The table lists the volume per atom and shear modulus of 16 crystals that contain germanium. All values were calculated with HSE06 in the unnamed plane-wave code.

| crystal | structure | volume per atom (Å³) | shear modulus (GPa) |
|---|---|---|---|
| Zn2Ge | antifluorite | 18.204 | 26.28 |
| VMoGe4 | Cmme | 14.564 | 133.45 |
| Ti2NiPtGe2 | P-4m2 | 16.062 | 81.27 |
| PdGe | NiAs type | 16.716 | 24.70 |
| W2SiGe3 | Amm2 | 14.542 | 180.07 |
| GeO2 | I-42d | 16.560 | 20.46 |
| PdGe | Pnma | 16.003 | 50.65 |
| TiGe3N4O2 | P1 | 14.618 | 54.16 |
| ZrTiNi2Ge2 | P-4m2 | 15.681 | 91.82 |
| NiGe2 | fluorite | 15.270 | 35.98 |
| Ca2SiGeO6 | Fm-3m | 9.707 | 149.83 |
| NiSiGe | P4/mmm | 14.132 | 41.48 |
| CoGe2 | rutile | 16.243 | 58.55 |
| VMoSi2Ge2 | Aem2 | 13.700 | 146.61 |
| SrZnCuGe2 | I-4m2 | 19.506 | 49.67 |
| SiGe4SnN8 | Pm | 12.578 | 78.58 |

The volume per atom and the shear modulus tend to move in opposite directions. A crystal with a larger volume per atom usually has a lower shear modulus. Compare Ti2NiPtGe2 with NiSiGe. The volume per atom is larger for Ti2NiPtGe2 (16.062 Å³) than for NiSiGe (14.132 Å³). But the shear modulus of Ti2NiPtGe2 (81.27 GPa) is higher than that of NiSiGe (41.48 GPa). CoGe2 and NiGe2 do not follow the trend either. The shear modulus of CoGe2 (58.55 GPa) is higher than the shear modulus of NiGe2 (35.98 GPa). This is even though the volume per atom of CoGe2 (16.243 Å³) is larger than that of NiGe2 (15.270 Å³). Not all of these crystals may be possible to make. Calculations like these cannot tell. Some exist only on paper.